## Calculated band gap, volume per atom and lattice parameter c of crystals of space group C2 that contain selenium

For 10 crystals of space group C2 that contain selenium, the band gap, volume per atom and lattice parameter c were determined by calculation. The method was HSE06 and the code was the unnamed code. Unlike the other columns, the mean atomic mass is determined by the formula and not by calculation.

| crystal | mean atomic mass (u) | band gap (eV) | volume per atom (Å³) | c (Å) |
|---|---|---|---|---|
| In2Ag2TeSe3 | 101.2 | 0.9 | 29.69 | 6.2946 |
| Ga2CuAgTe2Se2 | 90.5 | 1.2 | 26.37 | 5.9706 |
| Al2Ag2TeSe3 | 79.3 | 2.2 | 26.24 | 6.1691 |
| AlGaCu2Te2Se2 | 79.6 | 1.5 | 24.81 | 5.8501 |
| Li2Al2TeSe3 | 54.0 | 3.5 | 24.76 | 6.0578 |
| ZnAu2SiSe2S2 | 88.7 | 1.5 | 22.57 | 5.6511 |
| Al2Ag2SeS3 | 55.6 | 2.9 | 22.19 | 5.8518 |
| Al2Au2SeS3 | 77.9 | 2.5 | 21.70 | 5.7324 |
| Ga4Cu2P2Se3S | 61.4 | 1.3 | 21.00 | 5.4822 |
| Li2Al2SeS3 | 30.4 | 4.4 | 20.58 | 5.6739 |

The largest lattice parameter c in the table belongs to In2Ag2TeSe3 (6.2946 Å), and the smallest to Ga4Cu2P2Se3S (5.4822 Å). In broad terms, the volume per atom tends to be larger where the lattice parameter c is larger. Comparing Al2Au2SeS3 with ZnAu2SiSe2S2 illustrates a departure from the trend. With a lattice parameter c of 5.7324 Å against 5.6511 Å, Al2Au2SeS3 might be expected to follow the pattern, yet its volume per atom of 21.70 Å³ is smaller than the 22.57 Å³ found for ZnAu2SiSe2S2. A mean lattice parameter c of 5.6783 Å is obtained for the 5 crystals that contain sulfur, as opposed to 6.0684 Å for the rest of the set.

The synthesisability of all these crystals cannot be assessed from such calculations, and certain of them are known only as hypothetical structures.